Values of maximum atomic spin moments for 18 crystals that contain copper. They were calculated in Quantum ESPRESSO 7.5 with PBE. Unlike the other columns, the mean atomic mass is derived from the formula. The calculations say nothing about whether all these crystals can be made. Several are hypothetical.

| crystal | structure | max. spin moment of an atom (μB) | mean atomic mass (u) |
|---|---|---|---|
| Al2CuO4 | spinel | 0.626 | 25.93 |
| CuSO4 | I-4 | 0.632 | 26.60 |
| CrCuF4 | Cmmm | 2.548 | 31.92 |
| NiCu5O8 | R-3m | 0.518 | 36.03 |
| CuCrO2 | C2/m | 2.359 | 36.88 |
| MnCuO2 | P-1 | 3.141 | 37.62 |
| Cr2CuS4 | P2/m | 2.501 | 42.25 |
| Cu2NCl | P4_2 | 0.387 | 44.14 |
| Sr3Fe2CuO6 | P4/mmm | 2.827 | 44.51 |
| NiCuS2 | P-6m2 | 0.253 | 46.59 |
| Fe4CoNi2Cu | P4/mmm | 2.683 | 57.91 |
| Cd2CuSnO4 | Pmm2 | 0.528 | 58.88 |
| Co3NiCu | Imm2 | 1.787 | 59.81 |
| Co3Ni3Cu2 | R-3m | 1.932 | 60.00 |
| Ni2Cu5 | R-3m | 0.267 | 62.16 |
| Mn4AlCuSe8 | F-43m | 3.727 | 67.29 |
| Co2Cu2Ag | R-3m | 1.785 | 70.57 |
| Mn2CuAgAs2 | P2_1/m | 3.336 | 71.86 |

The maximum atomic spin moment of Mn4AlCuSe8 is 3.727 μB, the largest here. The maximum atomic spin moment of NiCuS2 is 0.253 μB, the smallest here. There is no clear link between mean atomic mass and maximum atomic spin moment here.